## Calculated volume per atom, maximum zone-centre phonon frequency without LO shift and minimum optical phonon frequency of crystals of space group Imm2

For 13 crystals of space group Imm2 I computed the volume per atom, maximum zone-centre phonon frequency without LO shift and minimum optical phonon frequency with PET-OMAD-S. The calculations were carried out in UPET 0.3.1, and the table summarizes the results.

| crystal | volume per atom (Å³) | max. phonon at Γ, no LO shift (cm⁻¹) | min. optical phonon at Γ (cm⁻¹) |
|---|---|---|---|
| GaIn2N3 | 14.036 | 607.66 | 101 |
| Al2GaAs2N | 18.099 | 687.08 | 91 |
| AlGaInAs3 | 24.534 | 352.60 | 54 |
| GaSbTeS2 | 29.454 | 326.14 | -155 |
| BeCd4Te3Se2 | 29.158 | 439.02 | 30 |
| Si4SnC5 | 11.300 | 844.75 | 144 |
| MgZnHgTe3 | 31.900 | 267.64 | 23 |
| Ta3Nb5N8 | 10.443 | 664.40 | 106 |
| Si3Ge2Sn | 22.980 | 456.82 | 63 |
| Al2Ga3Sb4As | 27.505 | 335.70 | 45 |
| Al3Ga2Sb4As | 27.630 | 337.32 | 46 |
| AlIn2Sb2N | 24.647 | 775.79 | 19 |
| KYPdO3 | 13.685 | 626.04 | -103 |

Of the crystals in the table, MgZnHgTe3 has the largest volume per atom, 31.900 Å³, and Ta3Nb5N8 has the smallest, 10.443 Å³. Crystals with a higher maximum zone-centre phonon frequency without LO shift tend to have a smaller volume per atom, although the trend is not strict.

The trend breaks down for AlIn2Sb2N relative to GaIn2N3. Its maximum zone-centre phonon frequency without LO shift is higher, at 775.79 cm⁻¹ against 607.66 cm⁻¹, but its volume per atom is larger, at 24.647 Å³ against 14.036 Å³. I find a mean volume per atom of 30.171 Å³ for the 3 crystals that contain tellurium, and of 19.486 Å³ for the rest. In the phonon table, I list imaginary frequencies as negative numbers. Any negative entry therefore indicates that the structure is not stable in this form.